# Computed density, static permittivity and mean nearest-neighbour distance for a set of crystals of space group C2

This table summarises the density, static permittivity and mean nearest-neighbour distance of 14 crystals of space group C2. Each value comes from an r2SCAN calculation run in the unnamed plane-wave code.

```
crystal       density (g/cm³)  static relative permittivity  mean nearest-neighbour distance (Å)
YScSi2O7                3.751                           9.6                                 1.72
SiGeSn2O8               4.034                           5.6                                 1.73
Ge3SnO8                 4.199                           5.7                                 1.76
NaLi3Nb4O12             4.163                          19.8                                 1.94
InPSe2S2                3.772                           9.0                                 2.18
Ge2SeS3                 3.509                           8.3                                 2.25
Al2Au2SeS3              5.913                          10.2                                 2.31
Al2Ga3InP6              3.681                          11.0                                 2.38
Na2Al2SeS3              2.444                           7.3                                 2.40
Al4GaInAs2P4            3.553                          10.7                                 2.41
Mg3ZnSe2S2              3.174                           7.1                                 2.42
Sn2SeS3                 3.817                           8.8                                 2.43
AlAgSiTe2Se2            4.872                           9.4                                 2.44
Mg3ZnTe2Se2             3.986                           7.8                                 2.57
```

In terms of static permittivity, the extremes are NaLi3Nb4O12 (19.8) and SiGeSn2O8 (5.6). There is no obvious connection between the density and the static permittivity of these crystals. For the 3 entries that contain germanium, the mean static permittivity comes to 6.5. For all other entries it is 10.1.